Calculated values of bulk modulus, Poisson's ratio, longitudinal speed of sound and mean nearest-neighbour distance are given below for 11 crystals that contain sulfur. All were obtained with PBE+D3(BJ) using VASP.

| crystal | structure | bulk modulus (GPa) | Poisson's ratio | longitudinal speed of sound (km/s) | mean nearest-neighbour distance (Å) |
|---|---|---|---|---|---|
| Hg3SeS2 | C2 | 24.60 | 0.26 | 2.28 | 2.438 |
| SnS2 | I-42d | 19.80 | 0.25 | 3.06 | 2.422 |
| In4SeS3 | P1 | 35.49 | 0.27 | 3.35 | 2.579 |
| Y2Te2S | R-3m | 31.94 | 0.22 | 3.39 | 2.919 |
| CuAgS | Cmcm | 52.15 | 0.35 | 3.42 | 2.310 |
| BeSnS2 | Cm | 29.22 | 0.24 | 3.65 | 2.198 |
| GeS2 | I-42d | 25.04 | 0.23 | 3.79 | 2.238 |
| SnS2 | Fd-3m | 42.23 | 0.23 | 4.26 | 2.580 |
| BeCdSeS | P3m1 | 62.67 | 0.32 | 4.51 | 2.278 |
| HfS2 | Pa-3 | 113.26 | 0.34 | 5.01 | 2.550 |
| TiS2 | Fd-3m | 55.96 | 0.25 | 5.49 | 2.410 |

Crystals with a higher longitudinal speed of sound tend to have a higher bulk modulus as well. An exception is formed by GeS2 and In4SeS3: the longitudinal speed of sound of GeS2 (3.79 km/s) is higher than that of In4SeS3 (3.35 km/s), yet its bulk modulus (25.04 GPa) is lower than that of In4SeS3 (35.49 GPa). The bulk modulus ranges from 19.80 GPa for SnS2 (I-42d) to 113.26 GPa for HfS2.